For 11 point defects in crystals that contain nitrogen, the gap between filled and empty levels and defect formation energy given here come from PBEsol calculations run in Quantum ESPRESSO.

| crystal | crystal structure | defect | gap between filled and empty levels (eV) | defect formation energy (eV) |
|---|---|---|---|---|
| ScAl3In2N6 | P3m1 | O interstitial, cell of 37 atoms | 0.91 | −1.06 |
| YScInN3 | Imm2 | Sc-on-In antisite, cell of 30 atoms | 1.02 | −4.44 |
| LiH2N | I-4 | Li vacancy (14-fold site), cell of 31 atoms | 0.00 | 3.43 |
| GaAlN2 | Pmc2_1 | H interstitial, cell of 33 atoms | 0.68 | 2.67 |
| YSc2In2N5 | Cm | N vacancy (next to 3 In and 3 Sc), cell of 29 atoms | 0.00 | 2.35 |
| YScGaN3 | P3m1 | N vacancy (next to 3 Sc and 3 Y), cell of 23 atoms | 0.00 | 4.19 |
| GaN | wurtzite | F interstitial, cell of 37 atoms | 0.00 | 1.20 |
| ScAlInN3 | P3m1 | Al-on-In antisite, cell of 24 atoms | 1.56 | −2.48 |
| YGaN2 | P-4m2 | Ga vacancy, cell of 31 atoms | 0.00 | 5.91 |
| AlGa2N3 | I-4m2 | Ga-on-Al antisite, cell of 30 atoms | 2.32 | 1.75 |
| AlInBN3 | Cm | Al-on-In antisite (site 2 of 2), cell of 36 atoms | 1.00 | −3.00 |

The 5 crystals that contain aluminium have a mean gap between filled and empty levels of 1.29 eV, the others one of 0.17 eV. A higher defect formation energy generally goes with a smaller gap between filled and empty levels across these crystals. The H interstitial in GaAlN2 and the F interstitial in GaN go against this tendency: the H interstitial in GaAlN2 has the higher defect formation energy (2.67 eV against 1.20 eV), yet its gap between filled and empty levels is larger (0.68 eV against 0.00 eV).

The energies refer to neutral defects and to atoms taken from or returned to the pure elements.